## Calculated mean nearest-neighbour distance, density and formation energy of crystals that contain tin

The table lists the mean nearest-neighbour distance, density and formation energy of 10 crystals that contain tin, calculated with PBEsol in CP2K. The mean atomic mass is not a computed result. It follows from the chemical formula.

```
crystal     structure  mean nearest-neighbour distance (Å)  mean atomic mass (u)  density (g/cm³)  formation energy (eV/atom)
CaTi2SnO6        P4mm                                 1.99                  35.1            4.775                      -2.785
Ca3Sn2O7         Cmcm                                 2.13                  39.1            4.779                      -2.312
SiGeSn2O8        Imm2                                 1.87                  38.8            6.028                      -1.832
Cs2SnPbBr6     P4/mmm                                 3.18                 107.1            4.327                      -1.440
CsSnI2Br         Pmmm                                 3.27                 117.1            4.439                      -1.209
AgAu3Sn4         Pmma                                 2.83                 146.7           10.425                      -0.122
SiGe4Sn3        P-43m                                 2.55                  84.3            5.067                       0.070
Si3Ge5SnPb         P1                                 2.48                  77.3            5.106                       0.111
Ge3Sn3N8           C2                                 1.92                  49.0            6.185                       0.190
HfSn5C6          P31m                                 2.19                  70.3            7.066                       0.710
```

- The mean nearest-neighbour distance ranges from 1.87 Å for SiGeSn2O8 to 3.27 Å for CsSnI2Br.
- The mean nearest-neighbour distance and the mean atomic mass broadly increase together across the table.
- An exception is CaTi2SnO6. With a larger mean nearest-neighbour distance than SiGeSn2O8 (1.99 Å and 1.87 Å), it has the lower mean atomic mass (35.1 u and 38.8 u).